**Crystals that contain titanium, longitudinal speed of sound and Young's modulus from calculation**

We report calculated longitudinal speed of sound and Young's modulus for 15 crystals that contain titanium. Calculations used MACE-MPA-0+D3(BJ) in MACE.

| crystal | structure | longitudinal speed of sound (km/s) | Young's modulus (GPa) |
|---|---|---|---|
| SrSc2TiO6 | Imm2 | 6.4 | 117.78 |
| BaSrHfTiO6 | F-43m | 6.8 | 258.36 |
| Mg2TiSiO6 | Cm | 8.2 | 168.15 |
| Hf4Ti2SiGeO16 | P-4m2 | 6.6 | 182.17 |
| Ti4Co4SbAs3 | P-43m | 6.5 | 215.10 |
| Sr2HfTiO6 | Amm2 | 6.5 | 217.48 |
| BaCaTi2O6 | P4mm | 6.3 | 140.01 |
| TiSiO4 | Pmmm | 10.2 | 366.44 |
| Ti2CO6 | C2 | 4.4 | 39.59 |
| Ba2TiPbO6 | Amm2 | 4.9 | 137.49 |
| Mg4TiSnO8 | P2/m | 7.9 | 225.25 |
| TiCd2SiO6 | Fm-3m | 7.2 | 254.40 |
| Na4TiZn2SnSe6S2 | Cm | 3.4 | 28.12 |
| TiSiC2 | P3m1 | 8.8 | 185.19 |
| Ti4Co4Sb3As | P-43m | 6.3 | 218.08 |

A higher longitudinal speed of sound is mostly accompanied by a higher Young's modulus. Compared with Ti4Co4Sb3As, Mg2TiSiO6 has a higher longitudinal speed of sound (8.2 km/s against 6.3 km/s), while its Young's modulus is lower (168.15 GPa against 218.08 GPa). The highest Young's modulus is found for TiSiO4, the lowest Young's modulus for Na4TiZn2SnSe6S2. Such calculations give no indication of whether every crystal here can be made. Some are hypothetical.